We calculated the lattice parameter a and net spin moment per atom for 10 crystals of space group R3 and collected the results in the table below. The method was PBEsol, and the program was GPAW 26.7.0.

```
crystal     a (Å)  net moment per atom (μB)
MnCdAg2Cl6   6.60                      0.50
NbCr2AlSe6   6.36                      0.40
Co3RuSi4     6.33                      0.11
NbV2MoS6     5.65                      0.05
MnCdCu2Cl6   6.43                      0.50
La2TiBiO6    5.93                      0.10
TiRu2BiO6    5.13                      0.10
NiSiBi2O6    5.42                      0.20
Al2RuBiO6    5.20                      0.10
MnCdAu2Cl6   6.63                      0.50
```

- Next we compared the lattice parameter a with the net spin moment per atom. Crystals with a larger lattice parameter a mostly had a larger net spin moment per atom as well, though not in every case.
- The trend did not hold for every pair. NbV2MoS6 had the larger lattice parameter a (5.65 Å against 5.13 Å), yet its net spin moment per atom (0.05 μB) was smaller than that of TiRu2BiO6 (0.10 μB).
- A second case that broke the pattern involved La2TiBiO6 and NiSiBi2O6. For La2TiBiO6 we obtained a lattice parameter a of 5.93 Å and a net spin moment per atom of 0.10 μB, and for NiSiBi2O6 a lattice parameter a of 5.42 Å and a net spin moment per atom of 0.20 μB. So La2TiBiO6 had the larger lattice parameter a, but its net spin moment per atom was smaller.
- It was also useful to average by group. For the 3 crystals that contain cadmium, the mean net spin moment per atom came to 0.50 μB, compared with 0.15 μB for the remaining crystals.